We compute the defect formation energy and maximum shift of a host atom of 17 point defects in crystals that contain copper with LDA, using VASP 6.6.1, and collect the results in the table below.

| crystal | crystal structure | defect | defect formation energy (eV) | max. shift of a host atom (Å) |
|---|---|---|---|---|
| LiLa4CuO8 | Cmmm | F interstitial, cell of 29 atoms | -1.54 | 0.361 |
| Hf3Cu4Ge2 | P-62m | Cu vacancy (9-fold site), cell of 26 atoms | 1.15 | 0.260 |
| CuSn | NiAs type | O interstitial, cell of 33 atoms | -0.80 | 0.379 |
| ZnCuO2 | P3m1 | O vacancy (next to 3 Cu and 1 Zn), cell of 35 atoms | 2.40 | 0.792 |
| Mg4CdCuO6 | P2/m | O vacancy (site 1 of 4), cell of 23 atoms | 3.92 | 0.160 |
| BaCuP | P6_3/mmc | Ba vacancy, cell of 23 atoms | 3.52 | 0.059 |
| Al4GaCuO8 | F-43m | O vacancy (next to 3 Al and 1 Cu), cell of 27 atoms | 5.51 | 0.712 |
| CuSnO2 | Pm | Sn vacancy (site 2 of 3), cell of 23 atoms | 2.46 | 1.276 |
| MgCuO2 | I4_1/amd | Cu vacancy, cell of 31 atoms | 0.88 | 0.183 |
| ScInCu2O4 | P-3m1 | Sc interstitial, cell of 33 atoms | -0.77 | 0.823 |
| TiCu | P4/nmm | Ti-on-Cu antisite, −1.5% biaxial strain in the (001) plane, cell of 32 atoms | 1.63 | 0.079 |
| Cu7Pd | Pmmm | Cu vacancy (site 1 of 4), cell of 31 atoms | 1.33 | 0.051 |
| CdCu2O4 | I4_1/amd | Cu vacancy, cell of 27 atoms | 4.94 | 0.628 |
| TaCo3CuW | R3m | Co-on-Ta antisite, cell of 24 atoms | 1.16 | 0.280 |
| Be3Cu | C2/m | Cu vacancy, cell of 23 atoms | 1.52 | 0.183 |
| Cu2IN | I-4m2 | Cu vacancy, cell of 35 atoms | 1.74 | 0.206 |
| Cu | fcc | Cu vacancy, cell of 26 atoms | 1.29 | 0.026 |

We find no clear trend linking the maximum shift of a host atom to the defect formation energy across these crystals. The table spans maximum shift of a host atom values between 0.026 Å, for the Cu vacancy in Cu, and 1.276 Å, for the Sn vacancy in CuSnO2.

Defect energies refer to neutral defects, with atoms exchanged with the pure elements.